### Results for silicon vacancies: outward shift of the neighbours and density of states near the Fermi level

This table lists the outward shift of the neighbours and density of states near the Fermi level of 18 silicon vacancies. All values were calculated with PBEsol in VASP.

\begin{tabular}{lrrrr}
\hline
crystal & crystal structure & defect & mean outward shift of neighbours (Å) & DOS within 0.4 eV of the Fermi level (states/eV per atom) \\
\hline
MnSi & P2\_13 & Si vacancy, cell of 31 atoms & 0.0 & 0.81 \\
Hf3Si2 & P4/mbm & Si vacancy, cell of 29 atoms & 0.0 & 0.73 \\
Cd3Os4Si3 & C2/m & Si vacancy (next to 2 Cd, 5 Os and 5 Si), cell of 29 atoms & -0.1 & 0.68 \\
Ti3TaSi4 & Pmmm & Si vacancy (site 1 of 2), cell of 31 atoms & 0.0 & 0.65 \\
MoSiC2 & P-4m2 & Si vacancy, cell of 31 atoms & 0.4 & 0.54 \\
CoIrSi4 & R-3m & Si vacancy (10-fold site), cell of 23 atoms & 0.0 & 0.44 \\
Co2NiRuSi8 & I4/mmm & Si vacancy, cell of 23 atoms & 0.0 & 0.39 \\
Co3NiSi8 & Pmmm & Si vacancy (next to 2 Co and 2 Ni), cell of 23 atoms & -0.1 & 0.35 \\
Si & I4\_1/amd & Si vacancy, cell of 31 atoms & 0.0 & 0.35 \\
WMoSi4 & Cmmm & Si vacancy (next to 2 Mo, 5 Si and 3 W), cell of 35 atoms & 0.0 & 0.33 \\
HfTa2Si6 & C222 & Si vacancy (10-fold site), cell of 35 atoms & 0.0 & 0.32 \\
HfTiSi3Ge & Cm & Si vacancy (next to 1 Ge, 1 Si and 4 Ti), cell of 23 atoms & -0.1 & 0.31 \\
NiSi & Pnma & Si vacancy, cell of 31 atoms & 0.0 & 0.30 \\
Ti3Al3Si2C4 & P3m1 & Si vacancy (site 2 of 2), cell of 47 atoms & 0.0 & 0.27 \\
Si3Ge2C & P3m1 & Si vacancy (next to 1 C), cell of 23 atoms & 0.2 & 0.24 \\
Si4C & R3m & Si vacancy (site 1 of 8), cell of 29 atoms & -0.5 & 0.20 \\
Si7C & Amm2 & Si vacancy (site 5 of 5), cell of 31 atoms & -0.5 & 0.20 \\
Si6GeC3 & Cm & Si vacancy (site 6 of 6), cell of 29 atoms & 0.3 & 0.18 \\
\hline
\end{tabular}

- The Si vacancy in MnSi has the highest density of states near the Fermi level in the table, at 0.81 states/eV per atom. The Si vacancy in Si6GeC3 has the lowest density of states near the Fermi level, at 0.18 states/eV per atom.
- Knowing the outward shift of the neighbours of a crystal in this table does not tell you much about its density of states near the Fermi level.
- The mean density of states near the Fermi level is 0.27 states/eV per atom for the 6 crystals that contain carbon. It is 0.47 states/eV per atom for all the others.